Calculated values of the band gap, density, maximum zone-centre phonon frequency without LO shift and minimum optical phonon frequency for 8 crystals of space group C2 are collected in the table. The calculations used PBE in VASP.

```
crystal      band gap (eV)  density (g/cm³)  max. phonon at Γ, no LO shift (cm⁻¹)  min. optical phonon at Γ (cm⁻¹)
In2SeS2                0.0             5.12                                   304                               50
ZnHg2Te3               0.6             7.40                                   183                               23
BaNaAgSnSe4            0.7             4.87                                   221                               30
Al2B3Sb5               0.7             5.10                                   535                               93
In2HgAs2Br2            1.3             4.98                                   233                               33
Ga6AsP5                1.3             4.21                                   367                               90
ScInSi2O7              3.5             4.08                                  1107                              126
SiO2                   5.6             1.90                                  1165                               53
```

On the whole, the density is lower where the band gap is larger. Against this tendency, ZnHg2Te3 has a larger band gap than In2SeS2 (0.6 eV against 0.0 eV) and still a higher density (7.40 g/cm³ against 5.12 g/cm³). Of all the crystals listed, ZnHg2Te3 has the highest density (7.40 g/cm³) and SiO2 the lowest (1.90 g/cm³). PBE usually gives volumes slightly larger than measured, and so densities slightly too low.